Calculated surface energy and work function for films that contain iron

Below are 12 films that contain iron. Their surface energy and work function come from r2SCAN calculations carried out in GPAW.

| crystal | crystal structure | film | surface energy (J/m²) | work function (eV) |
|---|---|---|---|---|
| GaFe(110) | CsCl type | 10.2 Å | 0.77 | 4.67 |
| FeSi2(110) | fluorite | 9.4 Å | 1.64 | 4.81 |
| FeSe2(100) | Pnnm | 16.5 Å | 1.72 | 4.66 |
| FeSi(110) | CsCl type | 9.7 Å | 1.86 | 4.97 |
| Zr2Fe(101) | I4/mcm | 6.3 Å | 1.94 | 3.82 |
| FeS2(100) | Pnnm | 4.4 Å | 2.08 | 4.74 |
| NbFeSb(110) | half-Heusler | 8.3 Å | 2.10 | 4.16 |
| TaFeSb(110) | half-Heusler | 8.3 Å | 2.22 | 4.19 |
| FeAs2(100) | Pnnm | 7.9 Å | 2.27 | 4.88 |
| FeB2(100) | Pnma | 11.9 Å | 2.81 | 5.22 |
| TiFe(110) | CsCl type | 16.5 Å | 2.87 | 4.52 |
| TiFe2Si(110) | Heusler | 9.9 Å | 2.97 | 4.41 |

Knowing the surface energy of a crystal in this table says little about its work function.